**Results for crystals that contain oxygen: band gap and transverse speed of sound**

Using the unnamed code at the PBE level, we calculated the band gap and transverse speed of sound of 8 crystals that contain oxygen. The results are tabulated below.

```
crystal            band gap (eV)  transverse speed of sound (km/s)
VWO4 (Cmmm)                  0.0                             3.848
MgCo2O3 (P3m1)               0.0                             2.454
Al3GaIn4O12 (R3)             2.2                             3.740
HfWO4 (P-1)                  0.0                             3.100
MgZnSn4O10 (Amm2)            1.3                             3.135
SnO2 (P4_2/mnm)              0.7                             3.562
MoO3 (P6/mmm)                0.0                             5.090
GeSn3O8 (P-4m2)              0.8                             2.969
```

Sorting by transverse speed of sound does not bring the band gap into any recognisable order.